## Static permittivity, electronic permittivity and minimum optical phonon frequency calculated for crystals of two elements

Using the unnamed code, the static permittivity, electronic permittivity and minimum optical phonon frequency were calculated at the PBEsol level for 8 crystals of two elements, and the values are summarised in the following table.

| crystal | static relative permittivity | electronic relative permittivity | min. optical phonon at Γ (cm⁻¹) |
|---|---|---|---|
| TiO2 (Pbca) | 64.4 | 7.1 | 121.69 |
| CeO2 (fluorite) | 28.7 | 7.8 | 276.51 |
| TeO2 (P2_12_12_1) | 17.5 | 5.4 | 56.38 |
| Ge3N4 (Fd-3m) | 15.6 | 6.9 | 148.96 |
| BaF2 (P-62m) | 13.3 | 2.6 | 42.68 |
| BP (wurtzite) | 9.4 | 9.3 | 209.76 |
| ZnS (wurtzite) | 8.8 | 6.0 | 69.10 |
| BeTe (wurtzite) | 8.4 | 7.5 | 65.82 |

At 276.51 cm⁻¹, the minimum optical phonon frequency of CeO2 is the highest in the set. The lowest value, 42.68 cm⁻¹, belongs to BaF2. A higher minimum optical phonon frequency is, on the whole, accompanied by a higher electronic permittivity. The comparison of Ge3N4 with BeTe runs counter to this trend. Although Ge3N4 has the higher minimum optical phonon frequency of the two (148.96 cm⁻¹ against 65.82 cm⁻¹), its electronic permittivity is lower (6.9 against 7.5).